**Change in volume per atom and distance to the site's neighbours in point defects in crystals that contain niobium**

This table reports calculated change in volume per atom and distance to the site's neighbours for 9 point defects in crystals that contain niobium. The calculations used r2SCAN in VASP.

| crystal | crystal structure | defect | change in volume (%) | mean distance to neighbours (Å) |
|---|---|---|---|---|
| Nb | bcc | Pd-doped, cell of 32 atoms | -0.7 | 2.857 |
| Ta2NbIr | Heusler | 25% Pd | 0.5 | 2.813 |
| TaNbAl12Mo2 | Pmmm | W-doped, cell of 32 atoms | 0.0 | 2.776 |
| TaNb5Sb6 | Cm | 8.33% Si | -1.7 | 2.647 |
| NbFeSb | half-Heusler | Zr-doped, cell of 24 atoms | 1.1 | 2.638 |
| TaNb2P3 | C2 | 12.5% Mo | -0.9 | 2.506 |
| Ta2NbC3 | P-3m1 | Sn-doped, cell of 24 atoms | 1.4 | 2.272 |
| Nb2VN3 | P-6m2 | 25% Ta | 0.0 | 2.207 |
| TiTaNb2C4 | P4mm | W-doped, cell of 32 atoms | -0.6 | 2.202 |

Pd-doped Nb has the largest distance to the site's neighbours in the table (2.857 Å), and W-doped TiTaNb2C4 the smallest distance to the site's neighbours (2.202 Å). The change in volume per atom shows no systematic dependence on the distance to the site's neighbours among these crystals. Although the distance to the site's neighbours of TaNb5Sb6 with 8.33% Si (2.647 Å) is close to that of Zr-doped NbFeSb (2.638 Å), the change in volume per atom is -1.7 % for TaNb5Sb6 with 8.33% Si and 1.1 % for Zr-doped NbFeSb.